**Table of Young's modulus and maximum zone-centre phonon frequency without LO shift: crystals of space group Pmm2**

For 8 crystals of space group Pmm2, the Young's modulus and maximum zone-centre phonon frequency without LO shift given here were computed at the PET-OMat-S level using UPET.

```
crystal     Young's modulus (GPa)  max. phonon at Γ, no LO shift (cm⁻¹)
CuAuPdSn                     55.5                                   176
Ti2V3Mo3                    108.0                                   278
Al4Co2RhRu                  273.9                                   379
Fe3Ni5                      206.5                                   294
Ti3Zn                        62.4                                   238
In2Cu3Ag3                    88.0                                   188
MgZnFeNi                     98.1                                   330
Zr3HfC2N2                   381.4                                   582
```

A higher maximum zone-centre phonon frequency without LO shift usually goes with a higher Young's modulus in this table. One departure concerns Ti3Zn and In2Cu3Ag3. The maximum zone-centre phonon frequency without LO shift is 238 cm⁻¹ for Ti3Zn and 188 cm⁻¹ for In2Cu3Ag3, while the Young's modulus is 62.4 GPa and 88.0 GPa respectively, so the Young's modulus of Ti3Zn is lower despite the higher maximum zone-centre phonon frequency without LO shift. Among the crystals listed, Zr3HfC2N2 has the highest Young's modulus, at 381.4 GPa, while CuAuPdSn has the lowest, at 55.5 GPa.